Below you'll find elastic constant C12 and volume per atom for 14 crystals of space group P-4m2. These are calculated values (MACE-MPA-0, run in MACE 0.3.16).

| crystal | C12 (GPa) | volume per atom (Å³) |
|---|---|---|
| Nb2Co8CuMo | 140.5 | 12.29 |
| Mn2Ni3Pd3 | 136.2 | 13.45 |
| ScInCdC2 | 122.7 | 17.51 |
| HfTiS4 | 118.5 | 19.21 |
| Co3Cu3Sb2 | 108.3 | 13.54 |
| MgZnO2 | 60.5 | 12.26 |
| Cd2SeO | 51.5 | 22.20 |
| Si2GeSn | 40.4 | 24.54 |
| GaInN2 | 39.7 | 13.75 |
| SiGe2Sn | 34.7 | 25.00 |
| Ga3CuP2Se2 | 31.8 | 21.77 |
| Ga3CuP2Te2 | 28.6 | 24.34 |
| Al2GaIn3As6 | 25.9 | 26.47 |
| CeIn3Hg2Rh | 25.3 | 24.12 |

Crystals with a higher elastic constant C12 mostly have a smaller volume per atom, though not in every case. A case that breaks the pattern is ScInCdC2. Its elastic constant C12 is higher than that of MgZnO2 (122.7 GPa vs. 60.5 GPa), and still its volume per atom is larger, 17.51 Å³ against 12.26 Å³ for MgZnO2. A further case is Si2GeSn versus Ga3CuP2Se2: with 40.4 GPa against 31.8 GPa, Si2GeSn has a higher elastic constant C12, but with 24.54 Å³ against 21.77 Å³, its volume per atom is larger. Of all the crystals listed, Nb2Co8CuMo has the highest elastic constant C12 and CeIn3Hg2Rh the lowest elastic constant C12: 140.5 GPa and 25.3 GPa, respectively. Taking the 4 crystals that contain gallium as one group, their mean elastic constant C12 is 31.5 GPa, while the other crystals average 83.9 GPa. With 40.4 GPa and 39.7 GPa, Si2GeSn and GaInN2 are almost level in elastic constant C12. Their volume per atom is another matter: 24.54 Å³ against 13.75 Å³.

Whether each of these crystals can actually be made isn't something these calculations reveal, and some of them exist only on paper.